Below are the mean nearest-neighbour distance, maximum zone-centre phonon frequency without LO shift, minimum optical phonon frequency and density of 7 crystals that contain boron, each obtained from a PBEsol calculation in the unnamed plane-wave code.

```
crystal          mean nearest-neighbour distance (Å)  max. phonon at Γ, no LO shift (cm⁻¹)  min. optical phonon at Γ (cm⁻¹)  density (g/cm³)
Tl2BC2 (I4/mmm)                                1.869                                1429.2                               56             9.86
ThB6 (Pm-3m)                                   1.811                                1356.2                              182             7.23
ScAlBN3 (P3m1)                                 1.762                                1036.9                              -37             3.41
ThB12 (Fm-3m)                                  1.823                                 970.3                              253             5.56
InBP2 (P-4m2)                                  2.166                                 637.0                              113             4.44
NbB (Cmcm)                                     2.136                                 617.5                              227             7.67
Mg2Ni3B (R-3m)                                 2.309                                 419.6                              126             5.70
```

Of all entries, Mg2Ni3B shows the largest mean nearest-neighbour distance (2.309 Å) and ScAlBN3 the smallest mean nearest-neighbour distance (1.762 Å). Where the maximum zone-centre phonon frequency without LO shift is higher, the mean nearest-neighbour distance is usually smaller. Tl2BC2 has a higher maximum zone-centre phonon frequency without LO shift than ScAlBN3 (1429.2 cm⁻¹ against 1036.9 cm⁻¹). Its mean nearest-neighbour distance is nevertheless larger: 1.869 Å against 1.762 Å. In the phonon table, a negative frequency stands for an imaginary one. Its presence means the structure is not stable in this form.